Calculations with MACE-MPA-0 in MACE 0.3.16 give the formation energy, density, elastic constant C33 and elastic constant C44 of the 7 crystals that contain silicon collected in the table.

```
crystal       structure  formation energy (eV/atom)  density (g/cm³)  C33 (GPa)  C44 (GPa)
Si3Pb             P-4m2                       0.290              4.8      89.43       25.6
Si9C5               R3m                       0.074              3.0     253.27       64.2
Fe3Co4Ni2Si3      P-3m1                      -0.316              7.5     395.17       47.3
Zr3HfSi4O4         I4mm                      -1.830              6.5     367.12       93.9
HfTaSi2          P4/mmm                      -0.342              9.7     349.21       39.5
Ni2Pt2SiGe        P-6m2                      -0.370             12.6     208.75       31.0
SiGe3             P-6m2                       0.019              4.5     160.05       38.5
```

Of all the crystals listed, Fe3Co4Ni2Si3 has the highest elastic constant C33 (395.17 GPa) and Si3Pb the lowest (89.43 GPa). By and large, elastic constant C33 and elastic constant C44 rise together in this table, with a higher elastic constant C33 usually meaning a higher elastic constant C44. Not every pair fits, however. For Fe3Co4Ni2Si3 and Si9C5 the elastic constant C33 is 395.17 GPa and 253.27 GPa, and the elastic constant C44 is 47.3 GPa and 64.2 GPa, so the higher elastic constant C33 here goes with the lower elastic constant C44.